Given below are estimated Vickers hardness, mean nearest-neighbour distance and bulk modulus of 10 crystals that contain tin, as calculated with PET-OMat-S using UPET.

```
crystal    structure  estimated Vickers hardness (GPa)  mean nearest-neighbour distance (Å)  bulk modulus (GPa)
Si6SnC7        I-4m2                             24.07                                 1.92              191.66
Ge5SnN8           Pm                             10.35                                 1.87              144.04
Si6Ge7Sn          R3                              7.20                                 2.43               67.30
Si5Ge5Sn2       P3m1                              6.35                                 2.45               60.66
SiGeSn4N8         Pm                              5.96                                 1.91              128.15
Si3GeSn2          Cm                              5.78                                 2.48               58.21
Si3GeSnC          Cm                              5.76                                 2.14               82.58
Ge5Sn2C          R3m                              5.59                                 2.38               58.68
Si5Sn3          Pmm2                              5.19                                 2.49               59.69
SiSn            P2_1                              3.83                                 2.57               39.56
```

Where the mean nearest-neighbour distance is larger, the bulk modulus is usually lower. The trend is not followed by Si5Ge5Sn2 and Ge5Sn2C. The mean nearest-neighbour distance of Si5Ge5Sn2 is larger (2.45 Å, against 2.38 Å for Ge5Sn2C), while the bulk modulus of Si5Ge5Sn2, at 60.66 GPa, is higher than the 58.68 GPa of Ge5Sn2C. Of all entries, Si6SnC7 has the highest bulk modulus (191.66 GPa) and SiSn the lowest (39.56 GPa). With almost equal mean nearest-neighbour distance, 1.92 Å for Si6SnC7 and 1.91 Å for SiGeSn4N8, the two still differ clearly in bulk modulus (191.66 GPa and 128.15 GPa).